In this exercise we look at 10 crystals of three elements. Their minimum direct gaps were calculated with SCAN, using GPAW, and are listed in the table. Before these calculations, the structures had been relaxed with another method, PBE. Only the formula is needed for the mean atomic mass, so it does not depend on the calculations.

<table>
<tr><th>crystal</th><th>structure</th><th>mean atomic mass (u)</th><th>minimum direct gap (eV)</th></tr>
<tr><td>AlInS3</td><td>R-3</td><td>47.60</td><td>1.968</td></tr>
<tr><td>Zn2SeS</td><td>P3m1</td><td>60.45</td><td>1.859</td></tr>
<tr><td>TiSi2C3</td><td>P3m1</td><td>23.34</td><td>1.373</td></tr>
<tr><td>AlGa2As3</td><td>P3m1</td><td>65.20</td><td>0.778</td></tr>
<tr><td>AlIn5P6</td><td>P3m1</td><td>65.58</td><td>1.061</td></tr>
<tr><td>AlInP2</td><td>R3m</td><td>50.94</td><td>1.871</td></tr>
<tr><td>LiAsF6</td><td>R-3</td><td>24.48</td><td>5.740</td></tr>
<tr><td>Ga8As7P</td><td>Cm</td><td>69.58</td><td>0.611</td></tr>
<tr><td>ScGaN2</td><td>R-3m</td><td>35.67</td><td>3.097</td></tr>
<tr><td>LiAgF2</td><td>Pmn2_1</td><td>38.20</td><td>1.977</td></tr>
</table>

Looking at the minimum direct gap column, the largest value belongs to LiAsF6 (5.740 eV) and the smallest to Ga8As7P (0.611 eV). In most cases, a crystal with a higher mean atomic mass has a smaller minimum direct gap. The tendency does not hold for AlInS3 and TiSi2C3: AlInS3 has the higher mean atomic mass, 47.60 u against 23.34 u, but a larger minimum direct gap, 1.968 eV against 1.373 eV.